## Calculated formation energy and band gap of crystals of space group P31m that contain oxygen

The table below lists the calculated formation energy and band gap of 11 crystals of space group P31m that contain oxygen, obtained with PBEsol in VASP. Only the mean atomic mass is not computed here. It is fixed by the formula of each crystal.

```
crystal      formation energy (eV/atom)  band gap (eV)  mean atomic mass (u)
Cs3As5O9                         -1.490           3.05                 53.96
Rb3As5O9                         -1.472           2.96                 45.59
Mg3Zn2CdO6                       -2.020           1.26                 34.34
Mg2Zn3CdO6                       -1.815           1.19                 37.76
Mg2Zn9SnO12                      -1.627           0.38                 39.49
MgCd5O6                          -1.301           0.17                 56.86
Cd5NiO6                          -0.914           0.00                 59.73
MgZn9Sn2O12                      -1.460           0.00                 43.42
Zn6Te5O                          -0.499           0.00                 87.19
Na6Te5O                          -0.727           0.00                 65.99
ZnCd5O6                          -1.096           0.00                 60.29
```

The band gap and the formation energy tend to run counter to each other, with a larger band gap generally accompanied by a lower formation energy. Not every crystal follows this pattern. Compare Cs3As5O9 and Mg3Zn2CdO6, whose band gap values are 3.05 eV and 1.26 eV, respectively. Although the band gap of Cs3As5O9 is larger, its formation energy (-1.490 eV/atom) is higher than that of Mg3Zn2CdO6 (-2.020 eV/atom). The band gaps here come from PBEsol, which usually gives smaller values than are measured.